Calculated lattice parameter a, elastic constant C12, Young's modulus and formation energy of crystals of the Cu3Au type that contain nickel

The table lists the lattice parameter a, elastic constant C12, Young's modulus and formation energy of 11 crystals of the Cu3Au type that contain nickel, which I calculated with PBEsol in the unnamed plane-wave code.

```
crystal  a (Å)  C12 (GPa)  Young's modulus (GPa)  formation energy (eV/atom)
Cd3Ni     4.09      87.76                  84.69                       0.064
Zn3Ni     3.68     120.76                 131.15                      -0.169
Be3Ni     3.22     144.80                 197.90                      -0.274
MnNi3     3.50     161.63                 278.42                      -0.088
TiNi3     3.56     162.90                 280.80                      -0.499
AlNi3     3.52     169.99                 248.80                      -0.445
NiPd3     3.79     176.64                 187.81                       0.037
Ni3Pd     3.59     177.05                 257.39                       0.038
NiPt3     3.82     221.38                 261.55                      -0.059
NiMo3     3.83     237.78                 234.74                       0.095
NiW3      3.86     270.04                 248.71                       0.167
```

Most crystals with a higher formation energy also have a larger lattice parameter a. Compared with TiNi3, Be3Ni has a higher formation energy (-0.274 eV/atom against -0.499 eV/atom) and still a lattice parameter a that is smaller (3.22 Å against 3.56 Å). I also see the tendency broken for Ni3Pd against NiPt3. With 0.038 eV/atom, Ni3Pd has a higher formation energy than NiPt3 (-0.059 eV/atom), while its lattice parameter a (3.59 Å) is smaller than that of NiPt3 (3.82 Å).